## Results for crystals that contain manganese: net spin moment per atom and mean nearest-neighbour distance

Below you will find net spin moment per atom and mean nearest-neighbour distance of 21 crystals that contain manganese. The numbers come from LDA calculations run in CP2K. Keep in mind that the mean atomic mass is taken from the formula rather than calculated.

```
crystal      structure  net moment per atom (μB)  mean atomic mass (u)  mean nearest-neighbour distance (Å)
RbMnBi          P4/nmm                      1.53                   116                                 3.08
MnPbI4            R-3m                      0.83                   128                                 3.01
MnBi2Te4          R-3m                      0.71                   140                                 2.95
MnI2         CdI2 type                      1.67                   103                                 2.84
MnBi2Te2Se2       R-3m                      0.71                   127                                 2.84
MnBiTe3           C2/m                      0.00                   129                                 2.73
MnBiSe2I          C2/m                      1.00                   110                                 2.69
NaMnAs          P4/nmm                      0.00                    51                                 2.64
ZrMn2         P6_3/mmc                      0.35                    67                                 2.53
MgMn3Se4         P-4m2                      0.00                    63                                 2.46
MnAs         NiAs type                      1.29                    65                                 2.45
MnNi              Amm2                      0.00                    57                                 2.44
Mn2AsN           P-6m2                      0.57                    50                                 2.10
MnFe3N           Pm-3m                      1.98                    47                                 2.01
ZrMn2PbO6           R3                      0.20                    50                                 1.98
MnInF4           P-43m                      0.71                    41                                 1.95
MnAlCdAgO4         I-4                      0.61                    46                                 1.91
TiMnO3             R3c                      1.00                    30                                 1.90
MnAlF5            Immm                      0.71                    25                                 1.81
Mn3PO7             R3m                      1.09                    28                                 1.70
Mn2FeC6N6        P-31m                      0.67                    21                                 1.36
```

Close mean nearest-neighbour distance values do not guarantee close net spin moment per atom values. MgMn3Se4 and MnAs sit at 2.46 Å and 2.45 Å for mean nearest-neighbour distance, but at 0.00 μB and 1.29 μB for net spin moment per atom. There is no obvious pattern connecting mean nearest-neighbour distance with net spin moment per atom in the table. Crystals that contain iodine (3 of them) average 1.17 μB in net spin moment per atom, compared with 0.67 μB for the remainder.